The data set covers 9 films that contain nitrogen. For each of them the table gives the ionisation energy, band gap, electron affinity and surface energy, calculated with r2SCAN+D4 in the unnamed code.

| crystal | crystal structure | film | ionisation energy (eV) | band gap (eV) | electron affinity (eV) | surface energy (J/m²) |
|---|---|---|---|---|---|---|
| CsCN(010) | Amm2 | 14.4 Å | 6.00 | 4.79 | 1.2 | 0.186 |
| AlN(11-20) | wurtzite | 6.3 Å | 6.01 | 3.39 | 2.6 | 2.699 |
| Si3N4(0001) | P6_3/m | 5.8 Å | 6.35 | 2.81 | 3.5 | 3.106 |
| Ga2PN(11-20) | P3m1 | 3.5 Å | 5.73 | 2.65 | 3.1 | 0.513 |
| Al2BN3(100) | Cmc2_1 | 4.5 Å | 4.63 | 2.23 | 2.4 | 3.181 |
| In3P2N(11-20) | P3m1 | 3.9 Å | 5.66 | 1.94 | 3.7 | 0.581 |
| Zn2GaNO2(100) | Cmc2_1 | 14.4 Å | 5.74 | 1.78 | 4.0 | 1.142 |
| Sr2NF(001) | Fd-3m | 13.2 Å | 2.51 | 1.19 | 1.3 | 0.605 |
| Ga5AsP3N(100) | Imm2 | 7.5 Å | 5.13 | 0.79 | 4.3 | 0.948 |

Crystals with a higher ionisation energy mostly have a larger band gap as well. Against this tendency, the band gap of Si3N4(0001) (2.81 eV) is smaller than that of CsCN(010) (4.79 eV), although Si3N4(0001) has a higher ionisation energy (6.35 eV against 6.00 eV). In this table CsCN(010) reaches the largest band gap, 4.79 eV, while Ga5AsP3N(100) has the smallest band gap, 0.79 eV.